# Band gap and shear modulus for a set of crystals that contain germanium

Here are the band gap and shear modulus I calculated for 15 crystals that contain germanium, using PBE as implemented in VASP 6.6.1. The mean atomic mass follows from the formula of each crystal and is not one of the calculated results.

\begin{tabular}{lrrrr}
\hline
crystal & structure & mean atomic mass (u) & band gap (eV) & shear modulus (GPa) \\
\hline
Zr2GeSnO8 & I-42m & 41.81 & 2.3 & 62 \\
Si5GeSnC5 & R3 & 32.65 & 1.6 & 126 \\
SiGeSn2O8 & Pm & 38.84 & 1.2 & 105 \\
Ti3Pt3SiGe2 & I-4m2 & 100.24 & 0.9 & 62 \\
Cs2GePbI6 & P4/mmm & 130.71 & 0.9 & 8 \\
ZnGeN2 & R-3m & 41.51 & 0.7 & 83 \\
Be2SiGeAs4 & I-4 & 52.30 & 0.6 & 54 \\
Si3Ge & R3m & 39.22 & 0.6 & 60 \\
GeSe & R3m & 75.80 & 0.5 & 24 \\
SiGe & Pmna & 50.36 & 0.5 & 55 \\
Ge3As4 & P-43m & 73.94 & 0.2 & 28 \\
MgGeN2 & P3m1 & 31.24 & 0.0 & 70 \\
La3AlGe & Pm-3m & 103.27 & 0.0 & 20 \\
TaNbGe & P3m1 & 115.50 & 0.0 & 34 \\
MoSiGe & I4mm & 65.55 & 0.0 & 149 \\
\hline
\end{tabular}

The shear modulus ranges from 8 GPa for Cs2GePbI6 up to 149 GPa for MoSiGe. The shear modulus tends to move opposite to the mean atomic mass, in the sense that crystals whose mean atomic mass is higher mostly have a lower shear modulus. Not every pair fits, though. MoSiGe has a mean atomic mass of 65.55 u and Si3Ge one of 39.22 u, so MoSiGe is the one with the higher mean atomic mass, and still its shear modulus of 149 GPa is higher than the 60 GPa of Si3Ge. The same happens with Ti3Pt3SiGe2 and Be2SiGeAs4. At 100.24 u, Ti3Pt3SiGe2 has a higher mean atomic mass than Be2SiGeAs4 (52.30 u), but its shear modulus (62 GPa) is still higher than that of Be2SiGeAs4 (54 GPa). If you separate out the 7 crystals that contain silicon, their mean shear modulus is 87 GPa, against 41 GPa for the remaining ones.